### Change in volume per atom and distance to the site's neighbours of point defects in crystals that contain oxygen

Values of change in volume per atom and distance to the site's neighbours for 17 point defects in crystals that contain oxygen are given below. They were computed with the unnamed plane-wave code using PBEsol.

| crystal | crystal structure | defect | change in volume (%) | mean distance to neighbours (Å) |
|---|---|---|---|---|
| Ta2O5 | Pmmn | 12.5% Al | −1.868 | 1.913 |
| SrHfTiPbO6 | I-4 | Ni-doped, cell of 40 atoms | −1.413 | 1.899 |
| ZrO2 | P2_1/c | V-doped, cell of 24 atoms | −1.389 | 2.114 |
| LuAsO4 | I4_1/amd | P-doped, cell of 48 atoms | −1.120 | 1.555 |
| LiVMnO4 | Cmcm | 4.17% N | −0.989 | 1.785 |
| PbO2 | Pa-3 | In-doped, cell of 24 atoms | −0.647 | 2.188 |
| BaTiO3 | R3m | F-doped, cell of 35 atoms | −0.602 | 2.188 |
| SrTiO3 | cubic perovskite | Zn-doped, cell of 40 atoms | 0.500 | 2.002 |
| CsOs2O6 | Fd-3m | C-doped, cell of 36 atoms | 0.649 | 1.805 |
| Ag5Pb2O6 | P-31m | Na-doped, cell of 26 atoms | 0.749 | 2.270 |
| ScAlIn2O6 | R3 | Zn-doped, cell of 40 atoms | 1.337 | 2.078 |
| AlAgO2 | P6_3/mmc | Pb-doped, cell of 32 atoms | 1.944 | 2.290 |
| CaSnO3 | R-3 | S-doped, cell of 40 atoms | 2.671 | 2.507 |
| ZrHfO4 | P-4m2 | 25% Bi | 3.321 | 2.210 |
| Li7TaO6 | R3 | Na-doped, cell of 28 atoms | 3.565 | 2.193 |
| La3FeO6 | R3 | P-doped, cell of 30 atoms | 6.415 | 2.776 |
| SnO2 | rutile | 12.5% P | 13.389 | 2.422 |

A larger change in volume per atom mostly goes with a larger distance to the site's neighbours. The tendency does not hold for C-doped CsOs2O6 compared with V-doped ZrO2. Although C-doped CsOs2O6 has the larger change in volume per atom (0.649 %, against −1.389 % for V-doped ZrO2), its distance to the site's neighbours of 1.805 Å is smaller than the 2.114 Å of V-doped ZrO2. Likewise, P-doped LuAsO4 (change in volume per atom −1.120 %, distance to the site's neighbours 1.555 Å) and Ta2O5 with 12.5% Al (change in volume per atom −1.868 %, distance to the site's neighbours 1.913 Å) do not follow the tendency: P-doped LuAsO4 has the larger change in volume per atom, but its distance to the site's neighbours is smaller.